# Calculated degree of spin polarisation near the Fermi level, maximum atomic spin moment and density of states near the Fermi level of crystals that contain vanadium

This section reports degree of spin polarisation near the Fermi level, maximum atomic spin moment and density of states near the Fermi level of 11 crystals that contain vanadium, computed with TPSS in VASP 6.6.1. The input structures were relaxed with PBEsol prior to this work. The mean atomic mass is not a calculated quantity. It follows directly from the chemical formula.

| crystal | structure | degree of spin polarisation (%) | max. spin moment of an atom (μB) | DOS within 0.2 eV of the Fermi level (states/eV per atom) | mean atomic mass (u) |
|---|---|---|---|---|---|
| TiVCN | P3m1 | 14 | 0.35 | 0.8 | 31.2 |
| TaVS2 | R-3m | 3 | 0.66 | 0.9 | 74.0 |
| VZn4N4 | P-43m | 79 | 0.90 | 0.3 | 40.9 |
| VPb2BiO6 | P4/mmm | 31 | 0.95 | 0.1 | 77.0 |
| TaVTe4 | P2/m | 16 | 1.42 | 0.5 | 123.7 |
| Zr2VN3 | Immm | 16 | 1.43 | 0.4 | 45.9 |
| VAlSe2O2 | Cmmm | 62 | 1.52 | 0.5 | 44.6 |
| VPtTe4 | P2/m | 38 | 1.66 | 0.5 | 126.1 |
| VCuSeS | Pmm2 | 100 | 1.90 | 0.3 | 56.4 |
| VSe | NiAs type | 31 | 1.90 | 0.6 | 65.0 |
| VCuTeSe | Pmm2 | 100 | 1.99 | 0.3 | 80.3 |

- In this table the maximum atomic spin moment is largest for VCuTeSe and smallest for TiVCN, with values of 1.99 μB and 0.35 μB.
- The maximum atomic spin moment and the degree of spin polarisation near the Fermi level broadly rise together: a larger maximum atomic spin moment usually comes with a higher degree of spin polarisation near the Fermi level.
- A counterexample is VSe against VZn4N4: its maximum atomic spin moment is larger (1.90 μB against 0.90 μB), but its degree of spin polarisation near the Fermi level of 31 % is lower than the 79 % of VZn4N4.
- The 4 crystals that contain selenium have a mean maximum atomic spin moment of 1.83 μB. For the others the mean is 1.05 μB.